Calculated density and volume per atom of crystals of space group P2 that contain selenium

For 10 crystals of space group P2 that contain selenium, the density and volume per atom were calculated with PBEsol using VASP and are given below. The column with the mean atomic mass follows from the formula alone.

\begin{tabular}{lrrr}
\hline
crystal & density (g/cm³) & volume per atom (Å³) & mean atomic mass (u) \\
\hline
Zn2SeS & 5.36 & 18.73 & 60.45 \\
Zn6TeSe3S2 & 5.68 & 20.00 & 68.41 \\
Si2GeSnSe8 & 4.09 & 29.76 & 73.27 \\
Zn2TeSe & 6.19 & 22.62 & 84.33 \\
HfSiGeSnSe8 & 6.20 & 23.00 & 85.81 \\
ZnHgSe2 & 7.77 & 22.65 & 105.98 \\
Cd2TeSe & 6.54 & 27.40 & 107.85 \\
ZnHg5SeS5 & 7.28 & 24.87 & 108.97 \\
PdPtTe2Se2 & 9.00 & 21.97 & 119.11 \\
Hg2TeSe & 9.10 & 27.74 & 151.94 \\
\hline
\end{tabular}

- Hg2TeSe shows the highest density in the table, 9.10 g/cm³, while Si2GeSnSe8 shows the lowest, 4.09 g/cm³.
- In general, the mean atomic mass is higher where the density is higher.
- Zn2SeS and Si2GeSnSe8 run against this tendency. The density is 5.36 g/cm³ for Zn2SeS and 4.09 g/cm³ for Si2GeSnSe8, but the mean atomic mass of Zn2SeS, 60.45 u, is lower than that of Si2GeSnSe8, 73.27 u.
- Because its volume per atom of 29.76 Å³ exceeds the 18.73 Å³ of Zn2SeS, Si2GeSnSe8 has the lower density, although its atoms are heavier on average.
- Along Zn2TeSe 6.19 g/cm³, Cd2TeSe 6.54 g/cm³, Hg2TeSe 9.10 g/cm³, where a single element moves down its group, the density grows at each step.
- The mean density is 8.05 g/cm³ for the 3 crystals that contain mercury and 6.15 g/cm³ for all others.